### Mean nearest-neighbour distance and density, computed for crystals that contain zinc

Calculations with r2SCAN+D3(BJ)-ATM in the unnamed code gave the mean nearest-neighbour distance and density of 15 crystals that contain zinc shown in the table. Unlike the other columns, mean atomic mass does not come from the calculations but from the formula. Whether each crystal can be synthesised is not determined by calculations of this kind, and some of them are hypothetical.

```
crystal       structure  mean nearest-neighbour distance (Å)  mean atomic mass (u)  density (g/cm³)
ZnCd2C3N6          C2/m                                1.494                 34.19            4.662
HfZn2SiO6            R3                                1.857                 43.33            7.269
ZnAlNO           Pca2_1                                1.864                 30.59            4.644
MgZnO2           Pmc2_1                                1.959                 30.42            4.312
MgZnO2             P3m1                                1.966                 30.42            4.311
MgZn3Sn2O8         R-3m                                2.003                 41.85            6.106
ZnSnO3              R-3                                2.026                 46.42            6.807
MgZn4S3O2          Imm2                                2.083                 41.40            4.260
Sr2ZnCu2S2O2     I4/mmm                                2.302                 51.54            5.521
ZnS              P6_3mc                                2.325                 48.72            4.180
ZnAg2SnS4           I-4                                2.392                 66.01            4.832
ZnGaSbS             R3m                                2.426                 72.23            4.972
ZnAlSbSe            R3m                                2.504                 73.27            4.697
Zn2Hg2Te3S         Pmm2                                2.565                118.35            6.798
ScZnTl         P6_3/mmc                                2.794                104.91            8.736
```

Mean nearest-neighbour distance: maximum 2.794 Å for ScZnTl, minimum 1.494 Å for ZnCd2C3N6. A higher mean atomic mass mostly goes with a larger mean nearest-neighbour distance. HfZn2SiO6 and MgZnO2 (P3m1) do not follow this tendency. The mean atomic mass of HfZn2SiO6 is higher (43.33 u vs. 30.42 u), yet its mean nearest-neighbour distance is smaller than that of MgZnO2 (P3m1) (1.857 Å vs. 1.966 Å). Another case: ZnCd2C3N6 has a higher mean atomic mass than MgZnO2 (Pmc2_1) (34.19 u vs. 30.42 u), while the mean nearest-neighbour distance of ZnCd2C3N6 (1.494 Å) is smaller than that of MgZnO2 (Pmc2_1) (1.959 Å).